## Density and volume per atom for a set of crystals that contain nickel

We calculated the density and volume per atom for 7 crystals that contain nickel using HSE12s in the unnamed code, and the results are gathered in the table. No calculation is behind the mean atomic mass. It is fixed by the composition given in the formula.

| crystal | structure | density (g/cm³) | volume per atom (Å³) | mean atomic mass (u) |
|---|---|---|---|---|
| Al2NiAg | Heusler | 6.60 | 13.88 | 55.13 |
| Al3NiRu2 | P4/mmm | 7.47 | 12.66 | 56.96 |
| Al3NiAg2 | P4/mmm | 6.60 | 14.89 | 59.23 |
| VNi4Mo | Pmmn | 9.33 | 11.32 | 63.61 |
| VNi4Mo | Pmmm | 9.32 | 11.34 | 63.61 |
| NiGe | Pnma | 8.35 | 13.07 | 65.66 |
| NiCu4Sn | C2 | 8.97 | 13.31 | 71.93 |

Averaged over the 3 crystals that contain aluminium, the density is 6.89 g/cm³, compared with 8.99 g/cm³ for the rest. There is a general tendency for a higher density to go with a smaller volume per atom. Do not expect it to hold for every pair. Compare NiCu4Sn with Al3NiRu2. The density is 8.97 g/cm³ for NiCu4Sn and 7.47 g/cm³ for Al3NiRu2, so NiCu4Sn has the higher density. Even so, its volume per atom is larger: 13.31 Å³ against 12.66 Å³. For NiCu4Sn against Al3NiRu2, the larger volume per atom is outweighed by heavier atoms: the mean atomic mass is 71.93 u for NiCu4Sn and 56.96 u for Al3NiRu2. Since density is mean atomic mass divided by volume per atom, NiCu4Sn is the denser crystal.